The table below lists the band gap on the k-point mesh, volume per atom and maximum atomic spin moment of 13 crystals of space group Pnma, calculated with PBE+U in VASP. A gap below 0.1 eV counts as zero. Keep in mind that the mean atomic mass is taken from the formula and is not an output of the calculations.

\begin{tabular}{lrrrr}
\hline
crystal & gap on the k-point mesh (eV) & volume per atom (Å³) & mean atomic mass (u) & max. spin moment of an atom (μB) \\
\hline
LiNiPO4 & 4.49 & 10.1 & 22.94 & 1.8 \\
NaNiPO4 & 4.22 & 12.3 & 25.24 & 1.8 \\
CoNiCuO4 & 0.00 & 10.6 & 35.02 & 2.8 \\
CoSbO3 & 0.00 & 11.7 & 45.74 & 2.7 \\
GdAlO3 & 5.04 & 10.7 & 46.45 & 6.8 \\
CsMnAsO4 & 2.40 & 21.1 & 46.68 & 4.6 \\
KVPbO4 & 3.28 & 17.3 & 51.61 & 0.0 \\
TiMnTlO4 & 1.38 & 14.3 & 53.03 & 3.9 \\
Cs2Co2O3 & 1.72 & 23.1 & 61.67 & 2.5 \\
EuSc2PdSi3 & 0.00 & 19.3 & 61.79 & 6.7 \\
GdWC2 & 0.00 & 13.4 & 91.28 & 6.9 \\
GdCo2Sn4 & 0.00 & 20.2 & 107.14 & 6.9 \\
GdGaPd2 & 0.00 & 19.0 & 109.95 & 6.9 \\
\hline
\end{tabular}

On the whole, the higher the mean atomic mass, the larger the volume per atom. The trend has exceptions. GdWC2 has a higher mean atomic mass than CsMnAsO4 (91.28 u against 46.68 u), yet its volume per atom, 13.4 Å³, is smaller than that of CsMnAsO4, 21.1 Å³.